For 10 crystals that contain selenium, the table gives the densities that CHGNet 0.3.0 calculations in the chgnet package yield. Unlike the other columns, the mean atomic mass comes from the formula alone, not from the calculations.

\begin{tabular}{lrr}
\hline
crystal & mean atomic mass (u) & density (g/cm³) \\
\hline
SnPb4Se3S2 (R-3m) & 125 & 7.289 \\
ZnHgSeS (P3m1) & 94 & 6.250 \\
GeSe2 (Pa-3) & 77 & 5.476 \\
Sn8SeS7 (P2/m) & 78 & 5.120 \\
Zn2BeTeSe2 (P3m1) & 71 & 5.091 \\
Cd6TeSe2S3 (P31m) & 88 & 5.055 \\
ZnCdSeS (P3m1) & 72 & 4.813 \\
NaCuSe (P4/nmm) & 55 & 4.779 \\
SrAl2Se4 (Cccm) & 65 & 3.974 \\
Mg4Se3S (Pm-3m) & 46 & 3.799 \\
\hline
\end{tabular}

Of all entries, SnPb4Se3S2 has the highest density, at 7.289 g/cm³, and Mg4Se3S the lowest density, at 3.799 g/cm³. As a rule, the density is higher where the mean atomic mass is higher. Cd6TeSe2S3 runs against this tendency: its mean atomic mass is higher than that of GeSe2 (88 u against 77 u), yet its density is lower (5.055 g/cm³ against 5.476 g/cm³). Each atom in Cd6TeSe2S3 occupies 28.9 Å³, compared with 23.3 Å³ in GeSe2. This larger volume per atom outweighs the heavier atoms of Cd6TeSe2S3 and makes it the less dense crystal.